### Mean nearest-neighbour distance, density of states near the Fermi level and band gap of single layers

Below are mean nearest-neighbour distance, density of states near the Fermi level and band gap of 9 single layers. None of the values is measured. They were computed in VASP 6.6.1 with PBE.

```
crystal,mean nearest-neighbour distance (Å),DOS within 0.2 eV of the Fermi level (states/eV per atom),band gap (eV)
HfSnSe4,2.7042,0.183,0.0
ReMoO6,1.8113,0.209,0.0
LaLuTe6,3.1448,0.219,0.0
LaCBr,2.2961,0.343,0.0
NbSnSe4,2.6087,0.450,0.0
CuSe,2.4477,0.734,0.0
Nb2Se3S,2.5380,0.807,0.0
PbTeS,2.9207,0.947,0.0
NbSeO,2.2730,1.215,0.0
```

Knowing the density of states near the Fermi level of a crystal here says little about its mean nearest-neighbour distance. LaLuTe6 has the largest mean nearest-neighbour distance in the table: 3.1448 Å. ReMoO6 has the smallest: 1.8113 Å.